# Density of states near the Fermi level and work function for a set of films with (100) faces

The table below lists the density of states near the Fermi level and work function of 13 films with (100) faces, as calculated with r2SCAN in GPAW. The geometries were not optimised in this step, having previously been relaxed with PBE.

```
crystal,crystal structure,film,DOS within 0.2 eV of the Fermi level (states/eV per atom),work function (eV)
Rh3Ge2Sb(100),–,"9 Å, Sb at the surface",0.67,4.52
HfWO4(100),Cmmm,10.2 Å,0.43,4.73
LaRuSi3(100),I4mm,6.4 Å,0.47,3.98
WMoSi4(100),–,"8 Å, Si at the surface",0.42,4.60
MoAs(100),Pnma,9.1 Å,0.74,4.83
RhGe(100),–,"9 Å, Ge at the surface",0.62,4.71
Ga2SnPb(100),–,"11 Å, Pb at the surface",0.53,4.00
Hf3NbN4(100),C2/m,5.2 Å,0.71,4.33
Al5Co2Rh3(100),C2/m,12.0 Å,0.43,4.52
WSiGe(100),I4mm,9.9 Å,0.55,4.90
LaPd2Ge2(100),I4/mmm,8.8 Å,0.60,4.05
LaPd2As2(100),I4/mmm,8.7 Å,0.50,3.95
Al3Ga(100),P2_1/m,19.9 Å,0.36,4.34
```

Of the crystals listed, WSiGe(100) has the largest work function, at 4.90 eV, and LaPd2As2(100) the smallest work function, at 3.95 eV. In these data, knowledge of the work function gives little indication of the density of states near the Fermi level. HfWO4(100) and RhGe(100) have nearly the same work function, 4.73 eV and 4.71 eV, yet clearly different values of density of states near the Fermi level, 0.43 states/eV per atom and 0.62 states/eV per atom. Separating out the 3 crystals that contain lanthanum gives a mean work function of 3.99 eV for this group and 4.55 eV for the others.